# Crystals of three elements, volume per atom and density from calculation

Table contents: volume per atom and density of 10 crystals of three elements, from HSE12s calculations performed with the unnamed code. The mean atomic masses listed are formula-based values, not calculation results.

| crystal | structure | volume per atom (Å³) | mean atomic mass (u) | density (g/cm³) |
|---|---|---|---|---|
| ScAl3C3 | P6_3/mmc | 11.45 | 23.1 | 3.354 |
| Si4GeC3 | P-43m | 12.53 | 27.6 | 3.661 |
| ScGa3C3 | P6_3/mmc | 11.99 | 41.5 | 5.741 |
| Si4Ge3C | P-43m | 17.93 | 42.8 | 3.961 |
| SrTaO3 | I4/mcm | 12.89 | 63.3 | 8.156 |
| SrPbO3 | I4/mcm | 14.31 | 68.6 | 7.954 |
| ScTl3C3 | P6_3/mmc | 16.54 | 99.2 | 9.954 |
| AlInIr6 | P4/mmm | 14.49 | 161.9 | 18.555 |
| AlInPt6 | P4/mmm | 15.26 | 164.0 | 17.855 |
| AlInAu6 | P4/mmm | 17.68 | 165.5 | 15.537 |

In most cases the volume per atom is larger where the mean atomic mass is higher. AlInIr6 deviates from this trend: its mean atomic mass (161.9 u) exceeds that of Si4Ge3C (42.8 u), yet its volume per atom (14.49 Å³) is smaller than that of Si4Ge3C (17.93 Å³).